Computed outward shift of the neighbours and maximum shift of a host atom, point defects in crystals that contain arsenic

Listed below are 8 point defects in crystals that contain arsenic with their outward shift of the neighbours and maximum shift of a host atom. All values were calculated with PET-OMat-S+D3(BJ), using UPET 0.3.1.

\begin{tabular}{lrrrr}
\hline
crystal & crystal structure & defect & mean outward shift of neighbours (Å) & max. shift of a host atom (Å) \\
\hline
AlIn5As5P & Cm & P-on-In antisite (site 3 of 5), cell of 24 atoms & -0.15 & 0.3 \\
Al3GaSb2As2 & Pm & Sb vacancy (site 1 of 2), cell of 31 atoms & -0.27 & 0.6 \\
Al5In2As7 & I-4m2 & Al-on-As antisite (site 4 of 4), cell of 28 atoms & 0.10 & 0.1 \\
CdAs2 & I4\_122 & As-on-Cd antisite, cell of 24 atoms & -0.03 & 0.1 \\
GaAlAs2 & I-42d & Ga-on-Al antisite, cell of 40 atoms & 0.01 & 0.0 \\
AsPS3 & P2\_1/c & P-on-S antisite (site 2 of 3), cell of 40 atoms & -0.10 & 0.2 \\
BAsO4 & I-4 & As-on-B antisite, cell of 30 atoms & 0.32 & 0.8 \\
Al3In2As5 & R3m & In-on-Al antisite (site 2 of 3), cell of 30 atoms & 0.14 & 0.2 \\
\hline
\end{tabular}

No clear pattern links the maximum shift of a host atom to the outward shift of the neighbours among these crystals. The As-on-B antisite in BAsO4 has the largest maximum shift of a host atom in the table, at 0.8 Å, and the Ga-on-Al antisite in GaAlAs2 the smallest, at 0.0 Å.